Results for crystals that contain germanium: Debye temperature and shear modulus

For 12 crystals that contain germanium, the Debye temperature and shear modulus were calculated with HSE06 using VASP, and the results are given below.

```
crystal                    elastic Debye temperature (K)  shear modulus (GPa)
Ca2SiGeO6 (Fm-3m)                                    869                149.9
CaGeO3 (cubic perovskite)                            771                133.8
Nb4Co4Si3Ge (P-43m)                                  556                122.5
Nb4Co4SiGe3 (P-43m)                                  518                117.7
ZrHfSiGeO8 (I-4m2)                                   607                102.5
Zr2SiGeO8 (I-4m2)                                    656                 98.6
TaIrGe (half-Heusler)                                330                 93.0
ZrSiGeSnO8 (I-4m2)                                   616                 93.0
SiGeSn2O8 (I-4m2)                                    579                 87.4
Cd2SiGeP4 (I-4)                                      371                 41.8
Mg2Ge2SbAs2P (C2)                                    299                 28.4
MgGeSbAs (I2_12_12_1)                                263                 25.2
```

- Crystals with a higher Debye temperature mostly have a higher shear modulus as well, though not without exception.
- Compare ZrSiGeSnO8 and Nb4Co4SiGe3: the Debye temperature is 616 K for ZrSiGeSnO8 and 518 K for Nb4Co4SiGe3, yet the shear modulus of ZrSiGeSnO8, 93.0 GPa, is lower than that of Nb4Co4SiGe3, 117.7 GPa.
- The Debye temperature ranges from 263 K for MgGeSbAs to 869 K for Ca2SiGeO6.